**Table of formation energy, mean nearest-neighbour distance and density for crystals that contain tellurium**

The following 7 crystals that contain tellurium were calculated with PBE+D3(BJ) in VASP, and the table gives their formation energy, mean nearest-neighbour distance and density.

| crystal | structure | formation energy (eV/atom) | mean nearest-neighbour distance (Å) | density (g/cm³) |
|---|---|---|---|---|
| Pt4TeSe6S | Pm | -0.3775 | 2.511 | 9.77 |
| Ti2TeSe3 | P3m1 | -0.8883 | 2.592 | 5.71 |
| AlInTe2 | P-6m2 | -0.2611 | 2.717 | 5.05 |
| Hf2TeSe3 | P-3m1 | -1.2009 | 2.717 | 7.91 |
| Sb2Te2S | P3m1 | -0.1815 | 2.918 | 6.19 |
| MnBi2Te4 | R-3m | -0.2063 | 2.974 | 7.65 |
| GeSn3Te8 | P2/m | -0.1144 | 2.983 | 6.80 |

A higher formation energy mostly goes with a larger mean nearest-neighbour distance in this set. A counterexample is Pt4TeSe6S against Hf2TeSe3: its formation energy is higher (-0.3775 eV/atom against -1.2009 eV/atom), but its mean nearest-neighbour distance of 2.511 Å is smaller than the 2.717 Å of Hf2TeSe3. A mean formation energy of -0.8222 eV/atom is found for the 3 crystals that contain selenium, and one of -0.1908 eV/atom for the rest. GeSn3Te8 has the highest formation energy in this set (-0.1144 eV/atom). The lowest value is that of Hf2TeSe3 (-1.2009 eV/atom).